**Iron vacancies compared by density of states near the Fermi level, outward shift of the neighbours and maximum shift of a host atom**

Here we turn to 12 iron vacancies. Their density of states near the Fermi level, outward shift of the neighbours and maximum shift of a host atom, as calculated with r2SCAN in the unnamed plane-wave code, are listed in the table that follows.

```
crystal    crystal structure                                        defect  DOS within 0.4 eV of the Fermi level (states/eV per atom)  mean outward shift of neighbours (Å)  max. shift of a host atom (Å)
Al3Fe5                 Im-3m   Fe vacancy (next to 8 Fe), cell of 31 atoms                                                       0.74                                -0.261                          0.261
Fe7Pt                  Im-3m   Fe vacancy (next to 8 Fe), cell of 31 atoms                                                       0.51                                -0.087                          0.088
Al3Fe2                I4/mmm                  Fe vacancy, cell of 24 atoms                                                       0.49                                -0.068                          0.141
BaFe2As2              I4/mmm                  Fe vacancy, cell of 24 atoms                                                       0.61                                -0.067                          0.316
FeNi                  P4/mmm                  Fe vacancy, cell of 31 atoms                                                       0.65                                -0.046                          0.115
LaFeSi                P4/nmm                  Fe vacancy, cell of 23 atoms                                                       0.82                                -0.044                          0.095
Fe2NiPt                 Cmmm                  Fe vacancy, cell of 31 atoms                                                       0.66                                -0.027                          0.054
MnFe3                  P-6m2  Fe vacancy (next to 12 Fe), cell of 35 atoms                                                       1.21                                -0.007                          0.029
Ga5Fe3Co8               R-3m    Fe vacancy (site 1 of 2), cell of 47 atoms                                                       0.62                                -0.005                          0.025
GaFe3Co4              P4/mmm    Fe vacancy (site 3 of 3), cell of 31 atoms                                                       0.52                                -0.004                          0.031
LiFeP                 P4/nmm                  Fe vacancy, cell of 23 atoms                                                       0.42                                -0.004                          0.058
Zr2Fe                 I4/mcm                  Fe vacancy, cell of 23 atoms                                                       1.03                                 0.033                          0.050
```

The density of states near the Fermi level is highest for the Fe vacancy in MnFe3, where it reaches 1.21 states/eV per atom, and lowest for the Fe vacancy in LiFeP, where it comes to 0.42 states/eV per atom. In this table, the maximum shift of a host atom and the density of states near the Fermi level show no clear relation to each other.